Calculations with LDA, run in FLEUR, provide the band gaps of the 7 crystals that contain selenium below. A separate method, r2SCAN, supplies the relaxed crystal structures used here. The calculations do not produce the mean atomic mass. The formula alone determines it.

| crystal | structure | mean atomic mass (u) | band gap (eV) |
|---|---|---|---|
| BaSe | rock salt | 108.2 | 1.86 |
| Bi4Se3 | R-3m | 153.3 | 0.00 |
| InCu2BSe4 | I-4 | 71.1 | 0.46 |
| NbCu3Se4 | I-42m | 74.9 | 0.16 |
| CoNiSe2 | R-3m | 68.9 | 0.00 |
| Ge3Te2Se | P-3m1 | 92.0 | 0.33 |
| AgTe2Se | I4/mmm | 110.5 | 0.00 |

The table reveals no clear link between the mean atomic mass and the band gap.